# Sheets that contain sulfur compared by ionisation energy and band gap

The table lists the ionisation energy and band gap of 8 sheets that contain sulfur, calculated with LDA in VASP. A separate method, PBE+D3(BJ), was used to relax the structures first.

| crystal | form | ionisation energy (eV) | band gap (eV) |
|---|---|---|---|
| Bi2Te2S | 3 layers | 5.3 | 0.36 |
| As2S3 | 2 layers | 5.9 | 1.61 |
| InS | 3 layers | 6.0 | 1.72 |
| PtSnS4 | 3 layers | 6.1 | 0.97 |
| GaS | 2 layers | 6.2 | 1.95 |
| ZnCdP2S6 | 2 layers | 6.3 | 1.92 |
| TiSn4S10 | single layer | 6.6 | 0.52 |
| ZrSn2S6 | 2 layers | 6.7 | 0.75 |

In this table, band gap and ionisation energy show no clear relation.